**Table of mean nearest-neighbour distance, density of states near the Fermi level and surface energy for films with (100) faces that contain silver**

Calculations with PBE in VASP gave the mean nearest-neighbour distance, density of states near the Fermi level and surface energy of 10 films with (100) faces that contain silver, which are collected in the table below.

| crystal | crystal structure | film | mean nearest-neighbour distance (Å) | DOS within 0.2 eV of the Fermi level (states/eV per atom) | surface energy (J/m²) |
|---|---|---|---|---|---|
| MgNi2AgGe2(100) | Pmn2_1 | 6.1 Å | 2.431 | 0.543 | 1.059 |
| Co3Ag(100) | I4/mmm | 7.4 Å | 2.461 | 1.141 | 1.587 |
| AlCoAg(100) | I4mm | 5.8 Å | 2.470 | 1.163 | 1.628 |
| TiAgPd2(100) | Pmmn | 4.6 Å | 2.534 | 0.646 | 1.227 |
| Cu2AgSn(100) | Ama2 | 6.7 Å | 2.685 | 0.402 | 0.758 |
| In4NiAg(100) | I422 | 13.6 Å | 2.740 | 0.485 | 0.502 |
| ScAg2(100) | I4/mmm | 3.6 Å | 2.821 | 1.124 | 1.310 |
| CuAg2Sn(100) | Pmn2_1 | 7.1 Å | 2.837 | 0.324 | 0.627 |
| AgAu5(100) | C2/m | 7.2 Å | 2.915 | 0.359 | 0.660 |
| InAg3(100) | C2/m | 15.1 Å | 2.922 | 0.300 | 0.564 |

The table showed a tendency for the mean nearest-neighbour distance to be smaller in crystals where the density of states near the Fermi level was higher. One exception was AlCoAg(100), whose density of states near the Fermi level of 1.163 states/eV per atom was higher than the 0.543 states/eV per atom of MgNi2AgGe2(100), while its mean nearest-neighbour distance, 2.470 Å, was larger than that of MgNi2AgGe2(100), 2.431 Å. No crystal in the table exceeded InAg3(100) in mean nearest-neighbour distance (2.922 Å), and none fell below MgNi2AgGe2(100) (2.431 Å).